VASP calculations at the HSE06 level were carried out for 11 crystals that contain magnesium, and the resulting minimum direct gaps are tabulated below. Structural relaxation was carried out in advance with PBE. Mean atomic masses are obtained from the formulas alone and were not calculated.

| crystal | structure | mean atomic mass (u) | minimum direct gap (eV) |
|---|---|---|---|
| SrMgF4 | P4/mmm | 31.32 | 7.91 |
| MgO | rock salt | 20.15 | 6.20 |
| MgSiN2 | Pna2_1 | 20.10 | 5.81 |
| MgTiO3 | R-3 | 24.03 | 5.16 |
| La2MgTiO6 | R-3 | 44.60 | 4.93 |
| MgTe | zinc blende | 75.95 | 3.09 |
| SrMgBr4 | P4/mmm | 71.92 | 3.06 |
| MgPbO2 | P4/nmm | 65.88 | 2.88 |
| Mg2TeS | P3m1 | 52.07 | 2.32 |
| MgZnCdTe3 | P3m1 | 97.48 | 1.74 |
| Mg3As2 | P-3m1 | 44.55 | 1.57 |

Of all entries, the minimum direct gap is largest for SrMgF4 (7.91 eV) and smallest for Mg3As2 (1.57 eV). Where the mean atomic mass is higher, the minimum direct gap is, as a rule, smaller. An exception is formed by MgTe and Mg3As2: the mean atomic mass of MgTe (75.95 u) is higher than that of Mg3As2 (44.55 u), yet its minimum direct gap (3.09 eV) is larger than that of Mg3As2 (1.57 eV).